## Computed densities of states near the Fermi level for a set of crystals that contain silicon

The table lists the densities of states near the Fermi level of 7 crystals that contain silicon, calculated with PBE+SOC in the unnamed code. The crystal structures were relaxed beforehand with PBE. The formula alone determines the mean atomic mass given in the table.

| crystal | structure | DOS within 0.2 eV of the Fermi level (states/eV per atom) | mean atomic mass (u) |
|---|---|---|---|
| ZrTi2Ta2Si5 | R3m | 0.580 | 68.9 |
| Ti2Ta2NbSi5 | R3m | 0.590 | 69.1 |
| NbSi2 | I4/mmm | 0.314 | 49.7 |
| VSi2 | I4/mmm | 0.413 | 35.7 |
| MoSi2 | I4/mmm | 0.085 | 50.7 |
| HfTi2Ta2Si5 | R3m | 0.570 | 77.7 |
| WSi2 | I4/mmm | 0.091 | 80.0 |

The highest density of states near the Fermi level in the table belongs to Ti2Ta2NbSi5 (0.590 states/eV per atom), the lowest to MoSi2 (0.085 states/eV per atom). Here mean atomic mass and density of states near the Fermi level vary without a clear connection. Averaged over the 3 crystals that contain tantalum, the density of states near the Fermi level is 0.580 states/eV per atom. For the remaining crystals it is 0.226 states/eV per atom.